Minimum direct gaps of crystals with the rutile structure that contain fluorine

The minimum direct gaps given here for 6 crystals with the rutile structure that contain fluorine are calculated values, obtained with PBE in FLEUR MaX-R8.1. The structures used had been relaxed beforehand with PBEsol. No calculation is involved in the mean atomic mass, which is given by the formula of each crystal.

```
crystal  minimum direct gap (eV)  mean atomic mass (u)
MgF2                       7.111                    21
NiF2                       1.443                    32
ZnF2                       3.605                    34
CdF2                       2.925                    50
MnF2                       2.264                    31
CoF2                       0.618                    32
```

Among the crystals listed, MgF2 has the largest minimum direct gap, at 7.111 eV, and CoF2 the smallest, at 0.618 eV. The minimum direct gap shows no clear dependence on the mean atomic mass among these crystals.